Calculated densities of states at the Fermi level for crystals of two elements

Calculated densities of states at the Fermi level for 9 crystals of two elements. Method LAK, program VASP. Before the runs, all structures had been relaxed with PBE. The mean atomic mass column comes from the formula, not from the calculations.

| crystal | structure | mean atomic mass (u) | DOS at the Fermi level (states/eV per atom) |
|---|---|---|---|
| MnW | Cmmm | 119.4 | 0.774 |
| InCd | CsCl type | 113.6 | 0.433 |
| InCd | Cmmm | 113.6 | 0.417 |
| InCd | WC type | 113.6 | 0.424 |
| InCd | R-3m | 113.6 | 0.396 |
| TaAs2 | P6_222 | 110.3 | 0.518 |
| Ag2Ru | antifluorite | 105.6 | 0.506 |
| CoAg | R-3m | 83.4 | 0.470 |
| Cu2Ru | antifluorite | 76.1 | 0.415 |

Mean atomic mass versus density of states at the Fermi level: no discernible pattern. InCd (Cmmm) and Cu2Ru: nearly equal density of states at the Fermi level (0.417 states/eV per atom, 0.415 states/eV per atom), clearly different mean atomic mass (113.6 u, 76.1 u).